For 7 crystals of space group Cm, the band gap, formation energy and density of states near the Fermi level were obtained from r2SCAN+D3(BJ) calculations in GPAW and are collected in the following table. The mean atomic mass was obtained from the formula and not from the calculations.

| crystal | band gap (eV) | formation energy (eV/atom) | mean atomic mass (u) | DOS within 0.2 eV of the Fermi level (states/eV per atom) |
|---|---|---|---|---|
| NbMoSe4 | 0.0 | -0.87 | 84.1 | 0.54 |
| ReMo2Se3S3 | 0.0 | -0.71 | 79.0 | 0.52 |
| NbMoS4 | 0.0 | -1.18 | 52.8 | 0.46 |
| NbWS4 | 0.0 | -1.15 | 67.5 | 0.39 |
| WSnS4 | 0.0 | -0.45 | 71.8 | 0.26 |
| ZrPt2Te3Se3 | 0.0 | -0.69 | 122.3 | 0.17 |
| TaNbPdS6 | 0.0 | -1.06 | 63.6 | 0.11 |

Of all entries, WSnS4 shows the highest formation energy (-0.45 eV/atom) and NbMoS4 the lowest (-1.18 eV/atom). Crystals with a higher mean atomic mass tend to have a higher formation energy as well. This tendency does not hold for NbMoSe4 and WSnS4. Although NbMoSe4 has the higher mean atomic mass of the two (84.1 u against 71.8 u), its formation energy, -0.87 eV/atom, is lower than that of WSnS4, -0.45 eV/atom. For the 4 crystals that contain niobium, the formation energy averages -1.06 eV/atom, against -0.62 eV/atom for all other entries.